Table of density of states near the Fermi level, distance to the site's neighbours and change in volume per atom for point defects in crystals that contain indium

Here I collect 12 point defects in crystals that contain indium and give their density of states near the Fermi level, distance to the site's neighbours and change in volume per atom, each calculated with r2SCAN using VASP 6.6.1.

| crystal | crystal structure | defect | DOS within 0.4 eV of the Fermi level (states/eV per atom) | mean distance to neighbours (Å) | change in volume (%) |
|---|---|---|---|---|---|
| InTl | R-3m | 12.5% Cd | 0.42 | 3.36 | -2.152 |
| In | hcp | 6.25% Cd | 0.41 | 3.31 | -1.108 |
| Sc6In2O | Fm-3m | Pb-doped, cell of 36 atoms | 1.06 | 3.20 | 0.186 |
| In2Ag3Sn | P4/mmm | Pb-doped, cell of 24 atoms | 0.34 | 3.15 | 1.576 |
| InAg3 | C2/m | 16.7% Pb | 0.27 | 3.12 | 1.582 |
| GaIn3Te4 | P-1 | Cd-doped, cell of 32 atoms | 0.38 | 3.06 | -0.522 |
| In2Pt | antifluorite | 12.5% Sn | 0.35 | 2.98 | 3.192 |
| Na3In2Ag | Fd-3m | Zn-doped, cell of 24 atoms | 0.33 | 2.91 | -0.345 |
| RbIn6Au4 | P-6m2 | 12.5% Cu | 0.32 | 2.84 | -1.450 |
| GaInTe2 | R-3m | 12.5% As | 0.34 | 2.83 | -3.364 |
| In4Sb2AsP | Cm | 25% Si, +3% biaxial strain in the (001) plane | 0.17 | 2.62 | -3.063 |
| InAgSe2 | P3m1 | P-doped, cell of 36 atoms | 0.18 | 2.39 | -0.936 |

The distance to the site's neighbours ranges from 2.39 Å for P-doped InAgSe2 to 3.36 Å for InTl with 12.5% Cd. As a tendency, the distance to the site's neighbours and the density of states near the Fermi level rise together in this table. The tendency does not hold for InAg3 with 16.7% Pb and GaInTe2 with 12.5% As. The distance to the site's neighbours of InAg3 with 16.7% Pb is 3.12 Å and that of GaInTe2 with 12.5% As is 2.83 Å, but the density of states near the Fermi level of InAg3 with 16.7% Pb, 0.27 states/eV per atom, is lower than the 0.34 states/eV per atom of GaInTe2 with 12.5% As.